Films with (11-20) faces: density of states near the Fermi level and mean nearest-neighbour distance

We ran PBEsol calculations in Quantum ESPRESSO 7.5 for 15 films with (11-20) faces. The table shows the resulting density of states near the Fermi level and mean nearest-neighbour distance.

| crystal | crystal structure | film | DOS within 0.2 eV of the Fermi level (states/eV per atom) | mean nearest-neighbour distance (Å) |
|---|---|---|---|---|
| MoB2(11-20) | P6/mmm | 9.1 Å | 0.468 | 1.938 |
| WN(11-20) | wurtzite | 4.3 Å | 0.302 | 1.951 |
| TaNbC2(11-20) | P-6m2 | 6.1 Å | 0.448 | 2.099 |
| TiNbC2(11-20) | R-3m | 7.7 Å | 0.352 | 2.107 |
| Nb3Mo2N5(11-20) | – | 7 Å, Mo at the surface | 0.585 | 2.114 |
| GeSnPbC(11-20) | P3m1 | 6.1 Å | 0.518 | 2.191 |
| NiS(11-20) | R3m | 18.8 Å | 0.439 | 2.198 |
| LiNiSeS(11-20) | P3m1 | 6.9 Å | 0.516 | 2.272 |
| Y2C(11-20) | R-3m | 5.3 Å | 1.173 | 2.299 |
| MoP(11-20) | WC type | 6.4 Å | 0.755 | 2.390 |
| Al2Ni(11-20) | CdI2 type | 4.2 Å | 0.579 | 2.426 |
| Ti(11-20) | P6/mmm | 9.0 Å | 1.505 | 2.628 |
| Zr3Hf(11-20) | P-6m2 | 4.8 Å | 1.577 | 2.975 |
| SnBi(11-20) | – | 9 Å, Sn at the surface | 0.539 | 3.053 |
| Y(11-20) | hcp | 3.6 Å | 3.298 | 3.372 |

In most cases, the crystal with the larger mean nearest-neighbour distance also has the higher density of states near the Fermi level. Not all crystals follow this. SnBi(11-20) has a larger mean nearest-neighbour distance than Y2C(11-20), 3.053 Å against 2.299 Å. Its density of states near the Fermi level, 0.539 states/eV per atom, is still lower than the 1.173 states/eV per atom of Y2C(11-20). A further case is TiNbC2(11-20) against MoB2(11-20). With 2.107 Å, TiNbC2(11-20)'s mean nearest-neighbour distance is larger than the 1.938 Å of MoB2(11-20). Even so, TiNbC2(11-20)'s density of states near the Fermi level of 0.352 states/eV per atom is lower than the 0.468 states/eV per atom of MoB2(11-20). Y(11-20) has the largest mean nearest-neighbour distance, at 3.372 Å. MoB2(11-20) has the smallest mean nearest-neighbour distance, at 1.938 Å.